## Crystals of space group P4/mmm: longitudinal speed of sound and net spin moment per atom

Here we compare longitudinal speed of sound and net spin moment per atom for 8 crystals of space group P4/mmm. The values come from calculations with PBEsol, run in the unnamed plane-wave code. The mean atomic mass is not a calculated result. It follows from the formula.

```
crystal   longitudinal speed of sound (km/s)  net moment per atom (μB)  mean atomic mass (u)
FeGe2                                   5.66                      0.05                  67.0
V2AlFe3                                 7.25                      0.12                  49.4
NbCo6Mo                                 6.51                      0.42                  67.8
Ca2Cr2O5                                7.01                      0.65                  29.3
CuAg2Rh                                 4.58                      0.10                  95.5
MnCo                                    7.52                      0.37                  56.9
ZrCrCN                                  8.26                      0.53                  42.3
LaNdS2                                  4.84                      0.91                  86.8
```

Of all the crystals here, ZrCrCN has the highest longitudinal speed of sound. Its value is 8.26 km/s. The lowest longitudinal speed of sound is that of CuAg2Rh, 4.58 km/s. Look at mean atomic mass and longitudinal speed of sound side by side. A higher mean atomic mass usually comes with a lower longitudinal speed of sound. Not every crystal fits. MnCo has a higher mean atomic mass than Ca2Cr2O5 (56.9 u against 29.3 u), but a higher longitudinal speed of sound (7.52 km/s against 7.01 km/s).